Below you'll find 16 crystals of space group Pm with their formation energies. These are calculated values. The method was PBE, run in Quantum ESPRESSO. The mean atomic mass was not calculated. It is read off from the formula of each crystal.

| crystal | mean atomic mass (u) | formation energy (eV/atom) |
|---|---|---|
| BaSr3Zr4O12 | 48 | -3.29 |
| Ti2NbMoO8 | 34 | -2.60 |
| WSi2GeO8 | 37 | -2.10 |
| Mg2Zn3CdO6 | 38 | -1.66 |
| Al2GaN3 | 28 | -1.06 |
| ZrTi3Si4 | 43 | -0.79 |
| Pd3PtSi3Ge | 84 | -0.53 |
| Al3InP2N2 | 36 | -0.53 |
| Ni3Pt5Si3Ge | 109 | -0.49 |
| Ti2TaNiSi4 | 56 | -0.49 |
| CoPtSiGe | 89 | -0.48 |
| Ni8Si3Ge | 52 | -0.47 |
| Al2GaInP4 | 45 | -0.46 |
| Ti2V2PdSi3 | 49 | -0.46 |
| Fe3Ni5PdPt3 | 96 | -0.14 |
| Ta2PtWSiGe3 | 123 | 0.00 |

The highest formation energy belongs to Ta2PtWSiGe3, with 0.00 eV/atom. The lowest belongs to BaSr3Zr4O12, with -3.29 eV/atom. Crystals with a higher mean atomic mass mostly have a higher formation energy as well. It is a tendency, not a strict rule. BaSr3Zr4O12 and Al3InP2N2 go against this. BaSr3Zr4O12 has the higher mean atomic mass, 48 u against 36 u. Yet its formation energy is lower, -3.29 eV/atom against -0.53 eV/atom. The mean formation energy is -2.41 eV/atom for the 4 crystals that contain oxygen. It is -0.49 eV/atom for all others.